## A table of band gap on the k-point mesh and maximum atomic spin moment for crystals that contain phosphorus

We calculated the band gap on the k-point mesh and maximum atomic spin moment of 7 crystals that contain phosphorus with PBE+U, using VASP. The table shows the results. Gaps under 0.1 eV are given as zero.

| crystal | structure | gap on the k-point mesh (eV) | max. spin moment of an atom (μB) |
|---|---|---|---|
| Gd2V2Cr2P5 | Ibam | 0.0 | 6.9 |
| Eu5Pb2P6 | Pbam | 0.0 | 6.7 |
| EuPt2PC | Cmcm | 0.0 | 6.7 |
| Na4Eu2SnP4 | Cc | 0.5 | 6.7 |
| Cr2RhP2O10 | P2_1/c | 0.6 | 2.9 |
| MnAs2PO9 | C2/c | 1.5 | 3.8 |
| Ba3NiP2O9 | P6_3/mmc | 2.4 | 1.8 |

Grouping the crystals shows that the 3 which contain oxygen reach a mean band gap on the k-point mesh of 1.5 eV, against 0.1 eV for the others. The band gap on the k-point mesh and the maximum atomic spin moment tend to move in opposite directions: a larger band gap on the k-point mesh usually goes with a smaller maximum atomic spin moment. The tendency does not hold for MnAs2PO9 and Cr2RhP2O10. Although the band gap on the k-point mesh of MnAs2PO9 is larger (1.5 eV against 0.6 eV), its maximum atomic spin moment is larger (3.8 μB against 2.9 μB). Calculations of this kind cannot tell whether every crystal in this list can actually be made. Some are known only on paper.